**Crystals of three elements compared by effective electron mass and maximum zone-centre phonon frequency without LO shift**

Here are 9 crystals of three elements with their effective electron mass and maximum zone-centre phonon frequency without LO shift. Every value comes from a PBE calculation in VASP 6.6.1.

```
crystal	structure	electron mass (mₑ)	max. phonon at Γ, no LO shift (cm⁻¹)
BC2N	P222_1	0.421	1224.95
WMoO6	Amm2	0.465	944.25
KTaO3	cubic perovskite	0.405	506.10
LaClO	P4/nmm	0.888	447.77
Mg4PI5	P-62m	0.230	374.29
PbIF	P4/nmm	0.422	268.02
CdPbS2	R3m	0.735	263.28
K8SeS3	Pm-3m	0.350	170.33
Ba3CaBr8	Pm-3m	0.476	126.46
```

In this table, effective electron mass and maximum zone-centre phonon frequency without LO shift show no clear relation. Same effective electron mass roughly, 0.421 mₑ for BC2N and 0.422 mₑ for PbIF, but a clear gap in maximum zone-centre phonon frequency without LO shift, 1224.95 cm⁻¹ against 268.02 cm⁻¹.